## Calculated volumes per atom of crystals that contain silver

For 7 crystals that contain silver, the volumes per atom below were calculated with PBE in Quantum ESPRESSO 7.5. The mean atomic mass follows directly from the formula and is not a calculated value.

| crystal | volume per atom (Å³) | mean atomic mass (u) |
|---|---|---|
| AgCl (CsCl type) | 20.16 | 72 |
| CoAg (R-3m) | 14.59 | 83 |
| NiAgMo2 (Pmm2) | 14.92 | 90 |
| InAg (P-3m1) | 21.99 | 111 |
| Al12Ag3Au (Im-3m) | 16.85 | 53 |
| La2AgPbSb4 (P-4m2) | 29.21 | 135 |
| AgNbO3 (R-3) | 13.90 | 50 |

La2AgPbSb4 has the largest volume per atom in the table, 29.21 Å³. AgNbO3 has the smallest volume per atom, 13.90 Å³. Crystals with a higher mean atomic mass mostly have a larger volume per atom. CoAg breaks this tendency: its mean atomic mass is higher than that of Al12Ag3Au (83 u against 53 u), yet its volume per atom is smaller (14.59 Å³ against 16.85 Å³). The tendency fails for NiAgMo2 and AgCl too. With 90 u against 72 u, the mean atomic mass of NiAgMo2 is higher, yet its volume per atom, 14.92 Å³, is smaller than the 20.16 Å³ found for AgCl.